**Formation energy and volume per atom across crystals that contain selenium**

The table below covers 15 crystals that contain selenium. The formation energy and volume per atom in it were calculated with LDA, using CP2K. Keep in mind that the mean atomic mass comes from the formula, not from the calculations.

```
crystal     structure  mean atomic mass (u)  formation energy (eV/atom)  volume per atom (Å³)
Mn4PbTe4Se        R3m                101.63                      0.0661                 30.44
BiSbSe3            Cc                113.53                     -0.1707                 26.55
BiSbTe2Se      P2_1/m                132.98                     -0.2189                 30.41
CdSn5Se6         Cmm2                 98.32                     -0.2381                 25.76
ZnSnSe2         P-4m2                 85.51                     -0.2675                 27.97
Sn5Te2Se2S       Imm2                103.88                     -0.3121                 27.23
Cd4TeSe3       P4/mmm                101.77                     -0.3789                 23.15
InSe             Pnma                 96.90                     -0.3866                 25.00
AlBiTeSe2         R3m                104.30                     -0.4162                 25.79
Sn4Se3S          Imma                 92.98                     -0.4522                 24.98
Mg4As2Se       P4/mmm                 46.58                     -0.4931                 22.37
In2SeS          P-6m2                 85.17                     -0.5578                 26.64
Pb4Se3S          Imma                137.22                     -0.5769                 26.29
ZrVSe4             Pc                 76.34                     -0.8772                 20.78
ScSe        rock salt                 61.96                     -1.7795                 19.07
```

A crystal with a larger volume per atom here usually also has a higher formation energy, though it isn't a strict rule. If you compare In2SeS with Cd4TeSe3, it goes against the trend. In2SeS has the larger volume per atom (26.64 Å³ against 23.15 Å³), and still its formation energy (-0.5578 eV/atom) is lower than that of Cd4TeSe3 (-0.3789 eV/atom). The formation energy spans from -1.7795 eV/atom for ScSe up to 0.0661 eV/atom for Mn4PbTe4Se. One thing to keep in mind: LDA volumes usually run slightly small, which pushes the densities slightly high. It is worth keeping in mind that some of these crystals exist only on paper. The calculations say nothing about whether each one can actually be made.